## Elastic constant C33, volume per atom and transverse speed of sound calculated for crystals that contain silicon

For 6 crystals that contain silicon, the elastic constant C33, volume per atom and transverse speed of sound were computed at the PBE level with VASP. The results are collected in the table.

| crystal | structure | C33 (GPa) | volume per atom (Å³) | transverse speed of sound (km/s) |
|---|---|---|---|---|
| SiGeC6 | P-4m2 | 629.40 | 8.390 | 7.53 |
| Si4GeSn | P3m1 | 154.75 | 23.299 | 3.69 |
| Si5Pb | P3m1 | 136.18 | 23.347 | 3.02 |
| SiGe3 | P-4m2 | 116.98 | 22.813 | 3.40 |
| SiO2 | P3_221 | 88.38 | 13.430 | 4.13 |
| SiS2 | I-42d | 46.57 | 23.119 | 2.92 |

Where the transverse speed of sound is higher, the volume per atom is, as a rule, smaller. An exception is formed by Si4GeSn and SiGe3: the transverse speed of sound of Si4GeSn (3.69 km/s) is higher than that of SiGe3 (3.40 km/s), yet its volume per atom (23.299 Å³) is larger than that of SiGe3 (22.813 Å³).